Table: change in volume per atom, substitution energy and distance to the site's neighbours of nitrogen-doped crystals that contain carbon

Here you find 9 nitrogen-doped crystals that contain carbon, each with its change in volume per atom, substitution energy and distance to the site's neighbours. These numbers come from PET-OMat-S calculations run in UPET.

| crystal | crystal structure | defect | change in volume (%) | substitution energy (eV) | mean distance to neighbours (Å) |
|---|---|---|---|---|---|
| SiC | rock salt | N-doped, cell of 54 atoms | -0.2 | -2.0 | 2.0729 |
| HfNbC2 | P-6m2 | N-doped, cell of 36 atoms | -0.3 | -1.7 | 2.3746 |
| MoSiC2 | P6_3mc | N-doped, cell of 32 atoms | -0.4 | -1.6 | 2.0078 |
| ZrSiC2 | P3m1 | N-doped, cell of 48 atoms | -0.4 | -1.5 | 2.0166 |
| Nb4C3 | R-3m | N-doped, cell of 28 atoms | -0.2 | -1.2 | 2.2894 |
| Si2GeSnC2 | P3m1 | N-doped, cell of 24 atoms | -0.1 | -1.1 | 2.0948 |
| Si3Sn2C5 | P3m1 | N-doped, cell of 30 atoms | -0.5 | -0.6 | 2.0065 |
| Si3GeC2 | C222_1 | N-doped, cell of 24 atoms | -0.4 | -0.4 | 1.9611 |
| C | diamond | N-doped, cell of 54 atoms | -0.2 | 0.7 | 1.5612 |

In most cases, the crystal with the higher substitution energy has the smaller distance to the site's neighbours. This does not hold for N-doped Si2GeSnC2 and N-doped MoSiC2. The substitution energy of N-doped Si2GeSnC2 is higher (-1.1 eV against -1.6 eV), but its distance to the site's neighbours of 2.0948 Å is larger than the 2.0078 Å of N-doped MoSiC2. The substitution energy is highest for N-doped C (0.7 eV) and lowest for N-doped SiC (-2.0 eV).

We treat neutral defects only, with energies for atoms exchanged with the pure elements.